Calculations with r2SCAN+D4 in VASP were carried out for 14 crystals of four elements. The table gives the resulting minimum direct gaps. All calculations were performed on structures that had been relaxed beforehand with PBE+D3(BJ). Mean atomic masses are included for reference. They follow from the formula and are not outputs of the calculations.

| crystal | mean atomic mass (u) | minimum direct gap (eV) |
|---|---|---|
| Bi3SbTe5Se (Pm) | 147 | 0.43 |
| InBi2SbTe6 (Pm) | 142 | 0.73 |
| Bi2Sb2Te3Se3 (Pm) | 128 | 0.49 |
| Bi2Sb2Te3Se3 (Cm) | 128 | 0.39 |
| Bi2Sb2Te3S3 (Cm) | 114 | 0.19 |
| Na2Tl2Br2O (I4/mmm) | 90 | 1.00 |
| Ga2In4Se5S (Cm) | 85 | 0.86 |
| GaIn3Se3S (Cm) | 85 | 0.90 |
| InSb3Se3S3 (R3m) | 81 | 0.35 |
| Ga2In2Se3S (P3m1) | 80 | 0.83 |
| AgSbBr2F2 (Pmn2_1) | 71 | 2.35 |
| Cs2Na2Br2O (I4/mmm) | 70 | 1.30 |
| Ga3InSe2S2 (P3m1) | 68 | 1.38 |
| CaCdH4O4 (P2/m) | 22 | 3.31 |

At the two ends of the range in minimum direct gap are Bi2Sb2Te3S3, with 0.19 eV, and CaCdH4O4, with 3.31 eV. There is a general tendency for the minimum direct gap to be smaller in crystals with a higher mean atomic mass. The tendency does not hold for InBi2SbTe6 and InSb3Se3S3: with 142 u the mean atomic mass of InBi2SbTe6 is higher than the 81 u of InSb3Se3S3, while the minimum direct gap of InBi2SbTe6, 0.73 eV, is larger than that of InSb3Se3S3, 0.35 eV. The mean minimum direct gap is 1.87 eV for the 3 crystals that contain oxygen and 0.81 eV for all other crystals in the table.